# Table of volume per atom, band gap and density: crystals of four elements

I computed the volume per atom, band gap and density for 11 crystals of four elements with PBE, using VASP 6.6.1, and collect the results in the following table. Unlike the other columns, the mean atomic mass comes from the formula and not from any calculation. Band gaps calculated with PBE are usually smaller than measured ones.

| crystal | volume per atom (Å³) | mean atomic mass (u) | band gap (eV) | density (g/cm³) |
|---|---|---|---|---|
| Ca3Hg3As2P (P-6) | 24.402 | 100 | 0.0 | 6.826 |
| BaSrHf2O6 (Imm2) | 14.396 | 68 | 3.8 | 7.820 |
| MgVSO2 (P4/mmm) | 13.805 | 28 | 0.0 | 3.351 |
| BaCdSO (R3m) | 22.587 | 74 | 1.6 | 5.473 |
| Cd3Pb2TeSe4 (Cm) | 34.622 | 120 | 1.1 | 5.732 |
| ZrHfTiSe6 (P3m1) | 21.567 | 88 | 0.0 | 6.770 |
| Ta3Nb3As2P4 (Pmm2) | 16.501 | 91 | 0.0 | 9.185 |
| Si4GeSnC4 (Cm) | 13.291 | 35 | 0.0 | 4.394 |
| Cr2WMoN4 (Cm) | 9.238 | 55 | 0.0 | 9.882 |
| HfIn2CdO6 (P-6m2) | 14.404 | 62 | 0.0 | 7.107 |
| Si3Ge3Sn2C2 (P3m1) | 19.616 | 56 | 0.0 | 4.771 |

Among these crystals, the volume per atom of Cd3Pb2TeSe4 is largest, at 34.622 Å³, while that of Cr2WMoN4 is smallest, at 9.238 Å³. Crystals with a larger volume per atom mostly have a higher mean atomic mass as well. Not every pair follows this. For MgVSO2 the volume per atom is 13.805 Å³ and for Cr2WMoN4 it is 9.238 Å³, so MgVSO2 has the larger volume per atom, yet the mean atomic mass of MgVSO2, 28 u, is lower than that of Cr2WMoN4, 55 u. Of the crystals in the table, 3 contain cadmium. Their mean volume per atom is 23.871 Å³, against 16.602 Å³ for the remaining ones.